# Table of density of states near the Fermi level, change in volume per atom and substitution energy for point defects in crystals that contain arsenic

Calculations with PBEsol in Quantum ESPRESSO 7.5 give the density of states near the Fermi level, change in volume per atom and substitution energy for each of the 11 point defects in crystals that contain arsenic in the table.

```
crystal    crystal structure                      defect  DOS within 0.4 eV of the Fermi level (states/eV per atom)  change in volume (%)  substitution energy (eV)
BaPd2As2              I4/mmm  Cs-doped, cell of 25 atoms                                                        0.6                 6.233                      2.47
Rh2As           antifluorite  Sn-doped, cell of 24 atoms                                                        0.4                 2.182                      1.08
SrAl2InAs               P3m1  Pb-doped, cell of 30 atoms                                                        0.3                 1.661                      0.93
SrCu2As2              I4/mmm  Zn-doped, cell of 25 atoms                                                        0.4                 1.207                      0.06
Cu3AsS4                P-43m  Cd-doped, cell of 32 atoms                                                        0.4                 2.982                     -0.12
YAs                rock salt   P-doped, cell of 32 atoms                                                        0.1                -0.470                     -0.15
NaFeAs                P4/nmm  Co-doped, cell of 24 atoms                                                        0.5                 0.090                     -0.34
Cu3AsSe4               I-42m  Zn-doped, cell of 32 atoms                                                        0.4                 0.969                     -0.60
Ga4As3N                P-43m  Se-doped, cell of 32 atoms                                                        0.1                 0.466                     -0.62
SrPd2As2              I4/mmm  La-doped, cell of 25 atoms                                                        0.4                -0.390                     -0.67
CaFe2As2              I4/mmm   P-doped, cell of 25 atoms                                                        0.6                -1.216                     -0.94
```

The largest change in volume per atom belongs to Cs-doped BaPd2As2, at 6.233 %. The smallest change in volume per atom belongs to P-doped CaFe2As2, at -1.216 %. Crystals with a larger change in volume per atom tend to have a higher substitution energy as well, though not without exception. The trend does not hold for Se-doped Ga4As3N and P-doped YAs. Although Se-doped Ga4As3N has the larger change in volume per atom, 0.466 % compared with -0.470 %, its substitution energy of -0.62 eV is lower than that of P-doped YAs, -0.15 eV. The comparison of Cd-doped Cu3AsS4 with Pb-doped SrAl2InAs shows the same kind of departure. Although Cd-doped Cu3AsS4 has a larger change in volume per atom than Pb-doped SrAl2InAs (2.982 % versus 1.661 %), its substitution energy is lower, -0.12 eV as opposed to 0.93 eV.